This table collects 19 crystals of three elements. Their formation energy, elastic constant C11 and density were calculated with SevenNet at the SevenNet-0 level. No calculation was needed for the mean atomic mass, because it is set by the formula of each crystal.

| crystal | formation energy (eV/atom) | C11 (GPa) | density (g/cm³) | mean atomic mass (u) |
|---|---|---|---|---|
| TiTaC2 (P4/mmm) | -0.8353 | 459.0 | 9.753 | 63 |
| ZrTiN2 (P4/mmm) | -1.6881 | 417.8 | 6.250 | 42 |
| CoNiPt (P3m1) | 0.0493 | 379.7 | 13.606 | 104 |
| HfWN (P31m) | -0.7685 | 353.2 | 15.120 | 125 |
| HfWN (P3m1) | -0.7619 | 340.7 | 15.246 | 125 |
| Co2Ni3Cu3 (P4mm) | 0.0527 | 273.2 | 9.017 | 61 |
| AlCoCu2 (P-3m1) | -0.0009 | 219.4 | 7.154 | 53 |
| Co3Ni3Cu2 (P4mm) | 0.0934 | 212.1 | 8.953 | 60 |
| Co4GeSn (P-6m2) | 0.0071 | 166.6 | 9.268 | 71 |
| CeNiAs (P6_3/mmc) | -1.0570 | 158.4 | 7.827 | 91 |
| AlCuAg (half-Heusler) | 0.0542 | 105.9 | 6.288 | 66 |
| CaAgP (P-62m) | -0.7563 | 100.8 | 4.885 | 60 |
| Fe2NiPt (I4/mmm) | -0.1145 | 96.6 | 12.107 | 91 |
| MgZn3Se4 (R3m) | -0.8477 | 87.0 | 4.553 | 67 |
| Sr4As2O (I4/mmm) | -1.6258 | 75.7 | 4.371 | 74 |
| Mg4Ta2Se9 (P-3c1) | -0.9089 | 74.6 | 5.501 | 78 |
| Zn3Te2Se (P3m1) | -0.5500 | 68.3 | 5.324 | 88 |
| ScAuTe2 (R-3m) | -0.7745 | 41.1 | 6.203 | 124 |
| BaCa3O (Pm-3m) | -0.9430 | 30.1 | 3.102 | 55 |

Among the crystals in the table, TiTaC2 has the highest elastic constant C11 at 459.0 GPa, and BaCa3O has the lowest at 30.1 GPa. Looking at density and elastic constant C11 side by side, most crystals with a higher density also show a higher elastic constant C11. An example that goes the other way: the density of Fe2NiPt (12.107 g/cm³) is higher than that of ZrTiN2 (6.250 g/cm³), and still Fe2NiPt has a lower elastic constant C11, 96.6 GPa compared with 417.8 GPa. Grouping the rows helps here: the crystals that contain nitrogen, 3 in all, have a mean elastic constant C11 of 370.6 GPa, and the others have a mean of 159.3 GPa. Similar density does not guarantee similar elastic constant C11: ZrTiN2 has 6.250 g/cm³ and 417.8 GPa, while ScAuTe2 has 6.203 g/cm³ and 41.1 GPa.